Calculated defect formation energy and maximum gap near the Fermi level for sodium vacancies

This page collects the defect formation energy and maximum gap near the Fermi level of 14 sodium vacancies, as calculated with PBEsol in GPAW.

| crystal | crystal structure | defect | defect formation energy (eV) | max. gap near the Fermi level (eV) |
|---|---|---|---|---|
| Na2S | Pnma | Na vacancy (4-fold site), cell of 23 atoms | 1.127 | 2.22 |
| Na2Zn3Te4 | P-43m | Na vacancy (site 1 of 2), cell of 35 atoms | 1.651 | 0.87 |
| NaMnO2 | P-1 | Na vacancy, cell of 31 atoms | 1.980 | 0.87 |
| NaS | P6_3/mmc | Na vacancy (site 2 of 2), +1% biaxial strain in the (0001) plane, cell of 31 atoms | 2.316 | 1.27 |
| Na6AsPSe8 | P-4 | Na vacancy (site 3 of 4), cell of 31 atoms | 2.536 | 0.62 |
| NaH | I4/mmm | Na vacancy, +0.5% biaxial strain in the (001) plane, cell of 31 atoms | 2.628 | 3.46 |
| NaBiSeS | R3m | Na vacancy, cell of 27 atoms | 2.920 | 1.26 |
| BaNa2S2 | P-3m1 | Na vacancy, cell of 29 atoms | 2.974 | 2.98 |
| K3Na3B2S6 | P-1 | Na vacancy (8-fold site), cell of 27 atoms | 3.007 | 2.60 |
| Na6LiAgS4 | C2/m | Na vacancy (4-fold site), cell of 23 atoms | 3.177 | 2.35 |
| Na2BrF | R-3m | Na vacancy, cell of 51 atoms | 3.323 | 3.19 |
| Na2SeO3 | P321 | Na vacancy (site 1 of 3), cell of 35 atoms | 3.773 | 4.09 |
| Na2SO4 | Cmcm | Na vacancy (6-fold site), cell of 27 atoms | 4.802 | 5.26 |
| NaCl | rock salt | Na vacancy, cell of 31 atoms | 5.033 | 5.14 |

The Na vacancy in Na2SO4 has the largest maximum gap near the Fermi level in the table, at 5.26 eV, while the Na vacancy in Na6AsPSe8 has the smallest maximum gap near the Fermi level, at 0.62 eV. On the whole, crystals with a larger maximum gap near the Fermi level also have a higher defect formation energy, though the trend is not strict. Comparing the Na vacancy in Na2S and the Na vacancy in Na6AsPSe8 shows an exception. The maximum gap near the Fermi level is larger for the Na vacancy in Na2S (2.22 eV) than for the Na vacancy in Na6AsPSe8 (0.62 eV). The defect formation energy, however, is lower for the Na vacancy in Na2S (1.127 eV) than for the Na vacancy in Na6AsPSe8 (2.536 eV). These are neutral defects. Their energies assume that atoms are exchanged with the pure elements.